## Volume per atom and minimum direct gap for a set of crystals that contain aluminium

The table below lists the volume per atom and minimum direct gap of 12 crystals that contain aluminium, calculated with PBE in VASP. The column for mean atomic mass needs no calculation, since it follows from the chemical formula.

```
crystal           volume per atom (Å³)  mean atomic mass (u)  minimum direct gap (eV)
AlGa5N6 (Cm)                    11.572                    38                    2.055
Al2InN3 (P-3m1)                  9.945                    35                    2.661
LaMgAlO4 (I4mm)                 12.345                    36                    2.474
Y3Sc4AlN8 (Pm)                  12.500                    37                    0.276
Lu2ScAlO6 (R3)                  11.830                    52                    4.769
AlBiO4 (P6_3mc)                 26.340                    50                    0.579
Al5GaAsP5 (Cm)                  21.293                    36                    1.837
Al2InN3 (Immm)                  10.084                    35                    2.395
YScAl2N4 (Cmmm)                 11.179                    30                    0.837
MnAl2O4 (spinel)                10.073                    25                    2.329
ZnAlInO4 (R3m)                  11.617                    39                    1.753
AlBiO3 (R-3)                    16.017                    57                    3.462
```

Where the mean atomic mass is higher, the volume per atom is mostly larger as well. Not every pair follows the pattern. For Lu2ScAlO6 and Al5GaAsP5, the mean atomic masses are 52 u and 36 u, so Lu2ScAlO6 has the higher mean atomic mass, yet the volumes per atom are 11.830 Å³ and 21.293 Å³, and the volume per atom of Lu2ScAlO6 is the smaller one. The volume per atom ranges from 9.945 Å³ for Al2InN3 (P-3m1) to 26.340 Å³ for AlBiO4. Among the 5 crystals that contain nitrogen, the volume per atom averages 11.056 Å³, while the others average 15.645 Å³.